Net spin moment per atom, density of states near the Fermi level and work function across films with (110) faces

This brief covers 15 films with (110) faces. The net spin moment per atom, density of states near the Fermi level and work function in the table come from my PBE calculations in GPAW.

<table>
<tr><th>crystal</th><th>crystal structure</th><th>film</th><th>net moment per atom (μB)</th><th>DOS within 0.2 eV of the Fermi level (states/eV per atom)</th><th>work function (eV)</th></tr>
<tr><td>CoNiSi2(110)</td><td>Pmm2</td><td>8.7 Å</td><td>0.00</td><td>0.58</td><td>4.89</td></tr>
<tr><td>NiCu(110)</td><td>CsCl type</td><td>10.0 Å</td><td>0.14</td><td>1.39</td><td>4.93</td></tr>
<tr><td>NiMoSi(110)</td><td>half-Heusler</td><td>5.9 Å</td><td>0.20</td><td>0.80</td><td>4.74</td></tr>
<tr><td>CoGe(110)</td><td>CsCl type</td><td>10.4 Å</td><td>0.33</td><td>0.59</td><td>4.52</td></tr>
<tr><td>CoNiSi(110)</td><td>half-Heusler</td><td>3.8 Å</td><td>0.45</td><td>1.46</td><td>4.49</td></tr>
<tr><td>MnNi2Si(110)</td><td>Heusler</td><td>4.0 Å</td><td>1.14</td><td>0.62</td><td>4.36</td></tr>
<tr><td>MnGaCo2(110)</td><td>Heusler</td><td>8.1 Å</td><td>1.16</td><td>0.94</td><td>4.66</td></tr>
<tr><td>FeNi2Pt(110)</td><td>Pmmm</td><td>4.2 Å</td><td>1.23</td><td>1.05</td><td>5.10</td></tr>
<tr><td>Fe2RuOs(110)</td><td>–</td><td>8 Å, Os at the surface</td><td>1.23</td><td>1.30</td><td>4.85</td></tr>
<tr><td>AlFeCo2(110)</td><td>P4/mmm</td><td>8.1 Å</td><td>1.25</td><td>0.63</td><td>4.76</td></tr>
<tr><td>Nb3Mn2(110)</td><td>–</td><td>12 Å, Mn at the surface</td><td>1.39</td><td>1.23</td><td>3.54</td></tr>
<tr><td>Mn2ZnAl(110)</td><td>P4/mmm</td><td>5.8 Å</td><td>1.53</td><td>0.73</td><td>4.29</td></tr>
<tr><td>Mn3Zn2Al(110)</td><td>P4/mmm</td><td>5.8 Å</td><td>1.54</td><td>0.71</td><td>4.28</td></tr>
<tr><td>Fe2NiPt(110)</td><td>Pmmm</td><td>8.6 Å</td><td>1.70</td><td>0.88</td><td>4.94</td></tr>
<tr><td>Fe3Co2Ni(110)</td><td>P4/mmm</td><td>4.1 Å</td><td>2.13</td><td>0.67</td><td>4.77</td></tr>
</table>

I find no clear link between the work function and the net spin moment per atom for these crystals. NiMoSi(110) and AlFeCo2(110) have nearly the same work function (4.74 eV and 4.76 eV), but clearly different net spin moments per atom: 0.20 μB and 1.25 μB.

Of all entries, FeNi2Pt(110) shows the largest work function, 5.10 eV. At the other end is Nb3Mn2(110), with 3.54 eV. Averaged over the 5 crystals that contain manganese, the work function is 4.23 eV, against 4.80 eV for the rest.